**Calculated band gap and mean nearest-neighbour distance of films that contain iodine**

Using GPAW with PBEsol, the band gap and mean nearest-neighbour distance were computed for 8 films that contain iodine. The table below summarises the results.

| crystal | crystal structure | film | band gap (eV) | mean nearest-neighbour distance (Å) |
|---|---|---|---|---|
| NaI(110) | – | 11 Å, Na at the surface | 3.2 | 3.13 |
| Rb2Na3I5(110) | – | 11 Å, Rb at the surface | 3.2 | 3.20 |
| CuTe2I(100) | P2_1/c | 7.9 Å | 0.0 | 2.53 |
| Ni3Te4I2(10-10) | – | 10 Å, I at the surface | 0.0 | 2.54 |
| KNa2I3(001) | – | 10 Å, Na at the surface | 3.5 | 3.28 |
| Na3Ag2I5(110) | – | 11 Å, Ag at the surface | 1.7 | 2.98 |
| CsI3(001) | Pnma | 10.1 Å | 1.9 | 3.12 |
| Cd2PI(11-20) | P3m1 | 8.7 Å | 1.4 | 2.56 |

The 4 crystals that contain sodium had a mean band gap of 2.9 eV, compared with 0.8 eV for the others. Crystals with a larger mean nearest-neighbour distance tended to have a larger band gap as well.